Table of formation energy and volume per atom for crystals that contain titanium

For this part of the report, 12 crystals that contain titanium were calculated with WC in SIESTA, and their formation energy and volume per atom are given in the table. The mean atomic mass in the table was not a result of the calculations but followed directly from the formula of each crystal.

| crystal | formation energy (eV/atom) | volume per atom (Å³) | mean atomic mass (u) |
|---|---|---|---|
| TiTaSiGe (Pmmm) | -0.384 | 15.6 | 82.4 |
| TiMo4 (Fmmm) | -0.062 | 15.5 | 86.3 |
| Ti4Sn2CN (P-3m1) | -1.081 | 14.5 | 56.9 |
| Hf3Ti3C4 (P3m1) | -0.790 | 13.7 | 72.7 |
| SrHfTiPbO6 (F-43m) | -3.011 | 12.9 | 61.7 |
| KSrTi2O6 (P4/mmm) | -3.030 | 11.9 | 31.8 |
| HfTiCN (P3m1) | -1.389 | 10.9 | 63.1 |
| TiV2WO8 (Pm) | -2.608 | 10.3 | 38.5 |
| TiO (P-62m) | -2.793 | 10.2 | 31.9 |
| Mg2TiSiO6 (Cm) | -2.865 | 9.9 | 22.1 |
| TiO2 (P4_2/nmc) | -3.235 | 9.7 | 26.6 |
| TiVCN (P4/mmm) | -1.325 | 9.2 | 31.2 |

I found that a higher mean atomic mass usually went together with a larger volume per atom. An exception to this was HfTiCN: its mean atomic mass (63.1 u) was higher than that of Ti4Sn2CN (56.9 u), but its volume per atom (10.9 Å³) was smaller than that of Ti4Sn2CN (14.5 Å³).